We begin with a table of 11 films that contain arsenic and their electron affinity, minimum direct gap and surface energy. The values come from calculations with LDA, carried out in Quantum ESPRESSO.

```
crystal             crystal structure   film  electron affinity (eV)  minimum direct gap (eV)  surface energy (J/m²)
GaIn2AsP2(010)                   Imm2  6.1 Å                    4.76                    0.733                   0.87
Ga2AsP(11-20)                     R3m  9.7 Å                    4.56                    1.026                   0.88
Al5SbAs3P(11-20)                  R3m  8.1 Å                    4.50                    1.203                   0.81
Al4InSbAs4(010)                  Imm2  8.2 Å                    4.40                    1.194                   0.77
AlGa4As3P2(11-20)                 R3m  7.8 Å                    4.39                    1.467                   0.86
Al3In2As3P2(11-20)                R3m  8.1 Å                    4.37                    1.421                   0.79
Hg2AsI(11-20)                     R3m  8.9 Å                    4.29                    1.058                   0.18
Ga2InSbAs2(11-20)                P3m1  8.4 Å                    4.18                    0.881                   0.63
GaInAsP(11-20)                    R3m  4.0 Å                    3.93                    1.827                   0.57
AlGaInAs3(11-20)                 P3m1  4.1 Å                    3.93                    1.706                   0.62
AlIn2As2P(010)                     Cm  4.1 Å                    3.90                    1.732                   0.64
```

If we compare the minimum direct gap with the electron affinity, we see a general tendency for a larger minimum direct gap to come with a smaller electron affinity. The tendency is not without exceptions. Compare Al5SbAs3P(11-20) with Ga2InSbAs2(11-20): the minimum direct gap of Al5SbAs3P(11-20), 1.203 eV, is larger than the 0.881 eV of Ga2InSbAs2(11-20), and yet the electron affinity of Al5SbAs3P(11-20), 4.50 eV, is larger than that of Ga2InSbAs2(11-20), 4.18 eV. A further exception is AlGa4As3P2(11-20) compared with Hg2AsI(11-20): its minimum direct gap is larger (1.467 eV against 1.058 eV), yet its electron affinity is larger (4.39 eV against 4.29 eV). The 6 crystals that contain aluminium have a mean minimum direct gap of 1.454 eV, while the others average 1.105 eV. The minimum direct gap ranges from 0.733 eV for GaIn2AsP2(010) to 1.827 eV for GaInAsP(11-20).